## Films that contain zinc: band gap and electron affinity

The table lists the band gap and electron affinity of 18 films that contain zinc. All values were calculated with LDA in GPAW 26.7.0. The crystal structures were relaxed beforehand with PBE.

```
crystal            crystal structure    film  band gap (eV)  electron affinity (eV)
ZnTe(11-20)                 wurtzite   4.4 Å           2.82                   2.994
Ca2Zn2SeS3(11-20)               P3m1   8.3 Å           2.24                   3.175
ZnBeO2(11-20)                   P3m1   7.4 Å           2.41                   3.981
Zn3TeSeS(010)                     Cm   8.2 Å           1.86                   4.018
MgZnO2(11-20)                    R3m   6.5 Å           1.95                   4.072
ZnS(10-10)                  wurtzite   6.7 Å           2.22                   4.108
ZnSe(110)                zinc blende   6.1 Å           1.76                   4.191
ZnCdHgTe3(010)                  Imm2   6.9 Å           1.05                   4.296
ZnBe3O4(010)                    Amm2   6.8 Å           0.43                   4.333
ZnHg2SeS2(11-20)                P3m1   4.2 Å           1.61                   4.352
ZnBe3TeSe2S(010)                  Cm  11.4 Å           1.66                   4.384
ZnSiN2(11-20)                   P3m1   6.1 Å           1.31                   4.425
CdZnS2(11-20)                   P3m1   8.0 Å           1.91                   4.447
Zn2Hg3Te4Se(010)                  Cm   9.0 Å           0.83                   4.481
HgZnTe2(11-20)                   R3m  11.3 Å           0.73                   4.578
MgZnSe2(10-10)                P6_3mc  10.8 Å           1.32                   4.766
ZnO(10-10)                  wurtzite   8.5 Å           0.99                   5.249
ZnGeP2(110)                    I-42d   5.8 Å           0.28                   5.335
```

At one end of the band gap column stands ZnTe(11-20) with 2.82 eV. At the other end stands ZnGeP2(110) with 0.28 eV. The electron affinity mostly runs against the band gap. A larger band gap usually comes with a smaller electron affinity. Not every crystal fits. MgZnSe2(10-10) has the larger band gap (1.32 eV, against 0.43 eV for ZnBe3O4(010)) but the larger electron affinity (4.766 eV, against 4.333 eV).